### Summary of calculated band gaps in crystals with the cubic perovskite structure

For 10 crystals with the cubic perovskite structure, the table gives the band gaps. These are calculated values, obtained with PBE0 in PySCF 2.15.1. The crystal structures were relaxed beforehand with PBEsol. The column with the mean atomic mass needs no calculation, since it follows from the formula.

| crystal | band gap (eV) | mean atomic mass (u) |
|---|---|---|
| PbTiO3 | 3.426 | 61 |
| BaZrO3 | 5.379 | 55 |
| ScGaO3 | 3.454 | 33 |
| BaSnO3 | 2.816 | 61 |
| LaGaO3 | 5.369 | 51 |
| CsSnI3 | 1.383 | 126 |
| CsGeI3 | 1.584 | 117 |
| SrTiO3 | 3.996 | 37 |
| BaTiO3 | 3.853 | 47 |
| CsPbI3 | 2.411 | 144 |

Of all the crystals listed, BaZrO3 has the largest band gap (5.379 eV) and CsSnI3 the smallest (1.383 eV). On the whole, a larger band gap goes with a lower mean atomic mass, but not in every case. One exception is BaZrO3, with a band gap of 5.379 eV and a mean atomic mass of 55 u, compared with ScGaO3, with a band gap of 3.454 eV and a mean atomic mass of 33 u. Its band gap is larger, but its mean atomic mass is higher. Taking only the 7 crystals that contain oxygen, the mean band gap is 4.042 eV. The remaining crystals average 1.793 eV.